# Computed mean nearest-neighbour distance and maximum atomic spin moment of films with (100) faces that contain oxygen

The table lists the mean nearest-neighbour distance and maximum atomic spin moment of 7 films with (100) faces that contain oxygen, calculated with r2SCAN in VASP 6.6.1.

```
crystal,crystal structure,film,mean nearest-neighbour distance (Å),max. spin moment of an atom (μB)
MnSeO3(100),Pnma,9.0 Å,1.806,4.6
NbCrO4(100),I-4m2,3.9 Å,1.883,2.8
CrO2(100),P4_2/mnm,8.8 Å,1.842,2.4
NbVO4(100),P-42_1m,4.7 Å,1.863,1.8
VO2(100),P4_2/mnm,11.3 Å,1.849,1.4
NaNiO2(100),C2/m,7.5 Å,1.970,0.9
TiNbO4(100),I-4m2,7.8 Å,1.890,0.3
```

In general, a larger mean nearest-neighbour distance goes with a smaller maximum atomic spin moment in this table. Compare NbCrO4(100) and VO2(100): the mean nearest-neighbour distance is 1.883 Å for NbCrO4(100) and 1.849 Å for VO2(100), so NbCrO4(100) has the larger mean nearest-neighbour distance. Its maximum atomic spin moment is nevertheless larger, at 2.8 μB against 1.4 μB. The largest and smallest values of maximum atomic spin moment are found for MnSeO3(100) (4.6 μB) and TiNbO4(100) (0.3 μB) respectively.